For 11 films with (110) faces, the surface energy, ionisation energy and minimum direct gap were computed with r2SCAN+D3(BJ)-ATM using the unnamed plane-wave code, and the results are collected in the following table.

```
crystal,crystal structure,film,surface energy (J/m²),ionisation energy (eV),minimum direct gap (eV)
HfSiO4(110),I4_1/amd,9.3 Å,1.65,8.220,5.080
Bi2SeO6(110),Ccce,5.3 Å,0.36,6.550,3.550
SnO2(110),Pbcn,3.7 Å,1.45,8.009,2.282
GeO2(110),rutile,15.7 Å,1.37,8.148,2.261
Cs2PtBr6(110),Fm-3m,3.8 Å,0.19,6.509,2.098
BSbO4(110),I4_1/amd,4.4 Å,1.49,8.402,2.094
Rb2Se(110),antifluorite,23.0 Å,0.29,3.485,2.083
Sc4InN5(110),I4/mmm,6.8 Å,1.46,3.929,1.369
InAgSe2(110),I-42d,10.7 Å,0.44,5.889,1.346
CuBSe2(110),I-42d,5.6 Å,0.44,5.520,1.018
ScInN2(110),P4/mmm,11.5 Å,1.30,3.841,0.994
```

The minimum direct gaps roughly follow the ionisation energies, with the larger minimum direct gaps found mostly among the crystals of higher ionisation energy. Compare BSbO4(110) and Bi2SeO6(110): the ionisation energy is higher for BSbO4(110) (8.402 eV against 6.550 eV), whereas the minimum direct gap of BSbO4(110) is smaller (2.094 eV against 3.550 eV). This does not follow the tendency.